Maximum gap near the Fermi level and distance to the site's neighbours: results for point defects in crystals that contain oxygen

Below are 12 point defects in crystals that contain oxygen with their maximum gap near the Fermi level and distance to the site's neighbours. We computed them with PBEsol, using VASP.

```
crystal     crystal structure                      defect  max. gap near the Fermi level (eV)  mean distance to neighbours (Å)
WMoO6                    P4mm   V-doped, cell of 32 atoms                                 0.2                           1.8215
AlAgO2               P6_3/mmc  Si-doped, cell of 32 atoms                                 1.1                           1.8273
Si2N2O                 Cmc2_1                      25% Ga                                 4.4                           1.8794
LuScTa2O8                  P2  Mo-doped, cell of 24 atoms                                 2.4                           1.9819
BaSnO3       cubic perovskite  Nb-doped, cell of 40 atoms                                 1.2                           1.9958
ScAl3O6                    R3                     16.7% N                                 3.5                           2.0029
HfTiO4                 P2_1/m                     6.25% F                                 3.3                           2.0195
InNi2SbO6                  R3  Ti-doped, cell of 40 atoms                                 0.3                           2.0358
ZrCdO3                    R3c  Hf-doped, cell of 30 atoms                                 2.5                           2.0863
Ba2TiPbO6               Fm-3m                     16.7% N                                 0.4                           2.0902
CeZr3O8                  Amm2  Sc-doped, cell of 24 atoms                                 1.8                           2.2498
NaLiTaNbO6                 R3  Cd-doped, cell of 40 atoms                                 3.9                           2.3206
```

Si2N2O with 25% Ga has the largest maximum gap near the Fermi level, at 4.4 eV. V-doped WMoO6 has the smallest maximum gap near the Fermi level, at 0.2 eV. In this set, the distance to the site's neighbours does not follow the maximum gap near the Fermi level in any clear way.